# Crystals that contain palladium: computed Fermi velocity and density of states near the Fermi level

For 7 crystals that contain palladium, the Fermi velocity and density of states near the Fermi level were calculated with HISS using the unnamed code. The values are given below. All structures were relaxed with r2SCAN before these calculations were carried out. The column with the mean atomic mass is derived from the formula, not from the calculated results.

```
crystal,structure,mean atomic mass (u),mean Fermi velocity (×10⁵ m/s),DOS within 0.2 eV of the Fermi level (states/eV per atom)
CuPd,R-3m,84.98,9.1,0.290
AgPd,R-3m,107.15,9.0,0.298
AuPd,R-3m,151.69,7.7,0.358
NbPd2,Immm,101.92,7.0,0.467
TaPd2,Immm,131.26,6.4,0.452
Pd2Mo,Immm,102.93,6.3,0.485
PdPt,R-3m,150.75,5.1,1.033
```

Fermi velocity and density of states near the Fermi level run roughly against each other: the crystals with a higher Fermi velocity mostly have a lower density of states near the Fermi level. Exceptions exist, such as NbPd2 compared with TaPd2. The Fermi velocity of NbPd2 (7.0 ×10⁵ m/s) is higher than that of TaPd2 (6.4 ×10⁵ m/s), but its density of states near the Fermi level (0.467 states/eV per atom) is higher than 0.452 states/eV per atom. The highest density of states near the Fermi level in the table is found for PdPt (1.033 states/eV per atom), and the lowest density of states near the Fermi level for CuPd (0.290 states/eV per atom).